**Maximum gap near the Fermi level and substitution energy of point defects in crystals that contain selenium**

For 12 point defects in crystals that contain selenium, I ran PBE+D3(BJ) calculations in GPAW and collected the maximum gap near the Fermi level and substitution energy in the table below.

| crystal | crystal structure | defect | max. gap near the Fermi level (eV) | substitution energy (eV) |
|---|---|---|---|---|
| SnSeS | P3m1 | N-doped, cell of 24 atoms | 0.298 | 3.068 |
| MoSeS | P-6m2 | Al-doped, cell of 24 atoms | 0.560 | 2.825 |
| MoTeSe | P6_3mc | Sb-doped, +1% biaxial strain in the (0001) plane, cell of 24 atoms | 0.203 | 1.629 |
| Ga2SeS | P3m1 | Si-doped, cell of 32 atoms | 0.798 | 1.617 |
| Mo4SeS7 | P3m1 | Re-doped, cell of 48 atoms | 0.404 | 1.597 |
| W2Mo2SeS7 | P3m1 | Te-doped, cell of 48 atoms | 0.556 | 1.508 |
| GaSe | R3m | As-doped, cell of 28 atoms | 0.456 | 1.411 |
| W3MoSe7S | P3m1 | Re-doped, cell of 36 atoms | 0.590 | 1.365 |
| WSe2 | P6_3/mmc | P-doped, cell of 24 atoms | 0.545 | 1.139 |
| WMo3Se7S | P3m1 | Br-doped, cell of 36 atoms | 0.480 | 1.013 |
| Se | P3_221 | Te-doped, cell of 27 atoms | 0.292 | 0.020 |
| ZrSn2Se5S | P3m1 | Al-doped, cell of 36 atoms | 0.255 | -0.366 |

The extremes of the substitution energy are N-doped SnSeS at 3.068 eV and Al-doped ZrSn2Se5S at -0.366 eV. The substitution energy does not follow the maximum gap near the Fermi level in any clear way across these crystals. All defects here are neutral. Their energies refer to atoms exchanged with the pure elements.